I calculated the volume per atom and formation energy for 11 crystals that contain terbium with PBE, using VASP 6.6.1, and list the results below. The mean atomic mass needs no calculation. I derived it from the formula of each crystal.

| crystal | mean atomic mass (u) | volume per atom (Å³) | formation energy (eV/atom) |
|---|---|---|---|
| Tb3Ni2Ge2Sn (Cmcm) | 107 | 20.5 | -0.748 |
| TbMgCo (Pnma) | 81 | 19.8 | -0.111 |
| Pr2TbMnB7 (Cmcm) | 52 | 12.5 | -0.414 |
| TbAl6Fe6 (Immm) | 50 | 14.1 | -0.380 |
| Tb3Ni4Ge4 (Immm) | 91 | 17.0 | -0.723 |
| Pr2TbFe3Ru8 (Immm) | 101 | 17.3 | 0.040 |
| TbCoIrP2 (P3_221) | 94 | 16.5 | -0.951 |
| RbTbNiS3 (Cmcm) | 67 | 25.6 | -1.533 |
| Tb5Er3Co2Pb2 (F-43m) | 152 | 26.2 | -0.280 |
| Li2TbMn6Cu3 (Ama2) | 58 | 15.2 | 0.189 |
| Tb3VPdC (P2_1) | 108 | 20.9 | -0.045 |

Crystals with a higher mean atomic mass mostly have a larger volume per atom as well. Pr2TbFe3Ru8 goes against this. Its mean atomic mass is higher than that of RbTbNiS3 (101 u against 67 u), yet its volume per atom is smaller (17.3 Å³ against 25.6 Å³). Another case I noted: the mean atomic mass of TbCoIrP2 is higher than that of TbMgCo (94 u and 81 u), while its volume per atom, at 16.5 Å³, is smaller than the 19.8 Å³ I obtained for TbMgCo. At the top end of volume per atom is Tb5Er3Co2Pb2 with 26.2 Å³. At the bottom end is Pr2TbMnB7 with 12.5 Å³.